**Crystals that contain lanthanum: densities of states near the Fermi level**

The data set covers 9 crystals that contain lanthanum. Their densities of states near the Fermi level are computed values, from HSE06 calculations run in the unnamed plane-wave code. Before these calculations, all geometries had been optimised using r2SCAN. Please note that the mean atomic mass is fixed by the formula alone and is not one of the calculated quantities.

| crystal | structure | DOS within 0.2 eV of the Fermi level (states/eV per atom) | mean atomic mass (u) |
|---|---|---|---|
| La2GaIn | P4/mmm | 0.401 | 115.6 |
| La3SnO | Pm-3m | 0.760 | 110.3 |
| La2Ni2Sn | P4/mbm | 0.496 | 102.8 |
| La2AlSi | Amm2 | 0.722 | 83.2 |
| LaZrN2 | R-3m | 0.225 | 64.5 |
| LaAlSi2 | P-3m1 | 0.246 | 55.5 |
| SrLaNb2O6 | I-42m | 0.283 | 50.8 |
| SrLaFe2O5 | P4/mmm | 0.064 | 46.5 |
| SrLaTi2O6 | I-42m | 0.235 | 41.8 |

La3SnO has the highest density of states near the Fermi level of all entries, at 0.760 states/eV per atom. At the other end is SrLaFe2O5, with 0.064 states/eV per atom. On the whole, mean atomic mass and density of states near the Fermi level rise together: where the mean atomic mass is higher, the density of states near the Fermi level tends to be higher as well. La2GaIn and La2AlSi go against this tendency. The mean atomic mass of La2GaIn is higher (115.6 u compared with 83.2 u), but its density of states near the Fermi level, at 0.401 states/eV per atom, is lower than the 0.722 states/eV per atom of La2AlSi. Of the crystals in the table, 3 contain strontium. Their mean density of states near the Fermi level is 0.194 states/eV per atom, whereas the others average 0.475 states/eV per atom.